Calculations with PBE in FLEUR were carried out for 8 crystals of two elements. The table lists the resulting densities of states near the Fermi level. The crystal structures had been relaxed with PBEsol beforehand. The mean atomic mass listed was obtained from the formula of each crystal.

```
crystal             DOS within 0.2 eV of the Fermi level (states/eV per atom)  mean atomic mass (u)
ZrBe5 (P6/mmm)                                                            0.3                    23
VSi2 (P6_222)                                                             0.6                    36
Li3In2 (R-3m)                                                             0.2                    50
CuSn4 (Ccce)                                                              0.4                   108
LaSe (rock salt)                                                          0.6                   109
MnAu (CsCl type)                                                          0.6                   126
TaGe (zinc blende)                                                        0.8                   127
Hf2P (P-62m)                                                              0.7                   129
```

The upper end of the density of states near the Fermi level range was 0.8 states/eV per atom, for TaGe. The lower end was 0.2 states/eV per atom, for Li3In2. A higher mean atomic mass mostly went together with a higher density of states near the Fermi level. Against the tendency, CuSn4 shows a higher mean atomic mass than VSi2 (108 u vs. 36 u), while its density of states near the Fermi level is lower (0.4 states/eV per atom vs. 0.6 states/eV per atom).